## Table of point defects in crystals that contain indium with their computed defect formation energy and gap between filled and empty levels

The table below lists 10 point defects in crystals that contain indium with their defect formation energy and gap between filled and empty levels. All of these values come from PBEsol calculations run in Quantum ESPRESSO.

```
crystal     crystal structure                                             defect  defect formation energy (eV)  gap between filled and empty levels (eV)
GaInN2                   P3m1                Ga-on-In antisite, cell of 36 atoms                        −1.282                                      0.37
InAlN2                  I-42d                  Cu interstitial, cell of 33 atoms                         3.836                                      0.00
AlGaIn2P4                Pmm2                  Ga interstitial, cell of 33 atoms                         2.921                                      0.00
AlGaInAs3                  Pm  Al-on-Ga antisite (site 1 of 2), cell of 24 atoms                        −0.265                                      0.51
YSc2InN4                 P2/m                 Sc-on-Y antisite, cell of 32 atoms                        −0.389                                      0.73
Al3InO6                    R3         Al vacancy (site 3 of 3), cell of 39 atoms                        11.965                                      0.00
Ga2In2AsP3               Pmm2   As-on-P antisite (site 2 of 2), cell of 32 atoms                         0.146                                      0.50
Ga3In2As4P                R3m         As vacancy (site 4 of 4), cell of 29 atoms                         2.868                                      0.00
AlGaIn2N4                 I-4  Al-on-In antisite (site 1 of 2), cell of 32 atoms                        −2.405                                      1.04
GaIn3SbP3                  Pm         P vacancy (next to 4 In), cell of 31 atoms                         1.414                                      0.00
```

Roughly speaking, the crystals with the higher defect formation energy are the ones with the smaller gap between filled and empty levels, though there are exceptions. The Al-on-Ga antisite in AlGaInAs3 and the Ga-on-In antisite in GaInN2 go against the trend. The Al-on-Ga antisite in AlGaInAs3 has the higher defect formation energy of the two (−0.265 eV versus −1.282 eV), but its gap between filled and empty levels of 0.51 eV is larger than the 0.37 eV we get for the Ga-on-In antisite in GaInN2. The energies refer to neutral defects, where atoms are exchanged with the pure elements.